**Single layers with their calculated electron affinity, maximum atomic spin moment and ionisation energy**

Below are 6 single layers with their electron affinity, maximum atomic spin moment and ionisation energy. The values come from LDA calculations run in GPAW. Relaxation of the structures was done earlier, using PBE.

\begin{tabular}{lrrr}
\hline
crystal & electron affinity (eV) & max. spin moment of an atom (μB) & ionisation energy (eV) \\
\hline
CrCl3 & 5.24 & 2.708 & 6.704 \\
CrBr3 & 5.08 & 2.764 & 6.355 \\
CrI3 & 4.81 & 2.820 & 5.929 \\
MnPtSe2S2 & 5.62 & 2.887 & 5.862 \\
MnPtSe4 & 5.48 & 2.941 & 5.591 \\
MnCu2Br6 & 5.81 & 3.211 & 5.977 \\
\hline
\end{tabular}

The electron affinity mostly follows the maximum atomic spin moment. A larger maximum atomic spin moment usually comes with a larger electron affinity. CrI3 and CrCl3 go against this. Although CrI3 has the larger maximum atomic spin moment of the two (2.820 μB and 2.708 μB), its electron affinity of 4.81 eV is smaller than the 5.24 eV of CrCl3. Splitting the table helps here. The 3 crystals that contain chromium have a mean maximum atomic spin moment of 2.764 μB, the others one of 3.013 μB.